The table lists the bulk modulus, elastic constant C13 and maximum zone-centre phonon frequency without LO shift of 9 crystals of space group P-6m2. All values were calculated with MACE-MPA-0 in MACE 0.3.16.

| crystal | bulk modulus (GPa) | C13 (GPa) | max. phonon at Γ, no LO shift (cm⁻¹) |
|---|---|---|---|
| W4MoN5 | 476.10 | 257.55 | 582 |
| In2AgAuO4 | 102.30 | 76.78 | 558 |
| Mn6PdIr | 55.69 | -28.29 | 218 |
| Ga2CO | 163.48 | 132.74 | 473 |
| Mo2AsP | 215.73 | 159.52 | 275 |
| Ni3AgBi | 94.50 | 41.83 | 222 |
| MnMoN2 | 266.84 | 133.20 | 525 |
| TaNb2CN2 | 326.89 | 204.17 | 489 |
| ZrMoCS | 166.49 | 125.35 | 421 |

In most cases, a higher bulk modulus goes with a higher elastic constant C13. There may be exceptions. The trend does not hold for MnMoN2 and Mo2AsP. MnMoN2 has a bulk modulus of 266.84 GPa and Mo2AsP one of 215.73 GPa. Still, the elastic constant C13 of MnMoN2 is lower: 133.20 GPa against 159.52 GPa.

The bulk modulus is highest for W4MoN5, at 476.10 GPa. It is lowest for Mn6PdIr, at 55.69 GPa. We split the table into two groups. The 3 crystals that contain nitrogen have a mean bulk modulus of 356.61 GPa. The others average 133.03 GPa.